# Crystals that contain magnesium compared by minimum direct gaps

For 11 crystals that contain magnesium, the minimum direct gaps were calculated with PW91, using FLEUR. The results are collected in the table that follows. The crystal structures used here had previously been relaxed with PBE. The mean atomic mass in the table is not a result of the calculations. It follows directly from the chemical formula.

```
crystal,mean atomic mass (u),minimum direct gap (eV)
MgZrF6 (Fm-3m),29,6.798
Mg2SiO4 (spinel),20,4.800
Mg7ZnO8 (P2/m),23,3.671
Mg2SiSnO6 (R3),29,3.505
Mg2TiGeO6 (R3),27,3.192
MgHfO3 (I4/mcm),50,2.079
Mg2SnO4 (spinel),33,1.934
Mg6ZnSnSe8 (C2/m),60,1.440
Mg3Cd5Te8 (Amm2),103,1.119
Mg6ZnCdSe8 (C2/m),60,0.628
MgZn2CdO4 (P3m1),41,0.493
```

The table points to an inverse tendency: the mean atomic mass mostly declines as the minimum direct gap grows. The tendency does not hold everywhere. For Mg6ZnSnSe8, the minimum direct gap is 1.440 eV, above the 0.493 eV of MgZn2CdO4, but the mean atomic mass of Mg6ZnSnSe8, 60 u, is higher than that of MgZn2CdO4, 41 u. The minimum direct gap ranges from 0.493 eV for MgZn2CdO4 to 6.798 eV for MgZrF6.